Band gaps of crystals of three elements

We calculate the band gaps of 8 crystals of three elements with revPBE+D3 in SIESTA 5.4.2 and collect the values in the table below. The calculations start from structures already relaxed with PBEsol. The mean atomic mass is not a result of the calculations but follows from the formula.

```
crystal          band gap (eV)  mean atomic mass (u)
LiBO2 (P2_1/c)            5.94                  12.4
Al3GaP4 (P-43m)           1.67                  34.3
GaAlP2 (P-4m2)            1.66                  39.7
AlGa3P4 (P-43m)           1.68                  45.0
KMgAs (P6_3mc)            0.57                  46.1
Lu2Si2O7 (C2/m)           4.99                  47.1
InCuO2 (R-3m)             0.41                  52.6
Ga2InSb3 (P3m1)           0.00                 103.3
```

Crystals with a larger band gap mostly have a lower mean atomic mass. Lu2Si2O7 and GaAlP2 go against this tendency: Lu2Si2O7 has the larger band gap (4.99 eV against 1.66 eV), yet its mean atomic mass is higher (47.1 u against 39.7 u). LiBO2 has the largest band gap in the table, 5.94 eV, and Ga2InSb3 the smallest, 0.00 eV. revPBE+D3 usually gives band gaps smaller than the measured values.